**Density of states near the Fermi level and mean nearest-neighbour distance of sheets that contain copper**

The table lists the density of states near the Fermi level and mean nearest-neighbour distance of 7 sheets that contain copper, calculated with PBE+D3(BJ) in the unnamed code.

```json
[
  {"crystal": "Cu2TeSe", "form": "2 layers", "DOS within 0.2 eV of the Fermi level (states/eV per atom)": 0.407, "mean nearest-neighbour distance (Å)": 2.482},
  {"crystal": "CuSn3O4", "form": "2 layers", "DOS within 0.2 eV of the Fermi level (states/eV per atom)": 0.217, "mean nearest-neighbour distance (Å)": 2.073},
  {"crystal": "Ca2CuBr2O2", "form": "2 layers", "DOS within 0.2 eV of the Fermi level (states/eV per atom)": 0.123, "mean nearest-neighbour distance (Å)": 2.386},
  {"crystal": "CuSnO2", "form": "4 layers", "DOS within 0.2 eV of the Fermi level (states/eV per atom)": 0.329, "mean nearest-neighbour distance (Å)": 2.022},
  {"crystal": "ZnCuAsBr", "form": "single layer", "DOS within 0.2 eV of the Fermi level (states/eV per atom)": 0.248, "mean nearest-neighbour distance (Å)": 2.422},
  {"crystal": "Cu2TeS", "form": "3 layers", "DOS within 0.2 eV of the Fermi level (states/eV per atom)": 0.643, "mean nearest-neighbour distance (Å)": 2.373},
  {"crystal": "CuBr2", "form": "single layer", "DOS within 0.2 eV of the Fermi level (states/eV per atom)": 0.889, "mean nearest-neighbour distance (Å)": 2.413}
]
```

Across the table, the density of states near the Fermi level and the mean nearest-neighbour distance vary without any evident connection. Of all entries, Cu2TeSe has the largest mean nearest-neighbour distance, at 2.482 Å, and CuSnO2 the smallest mean nearest-neighbour distance, at 2.022 Å.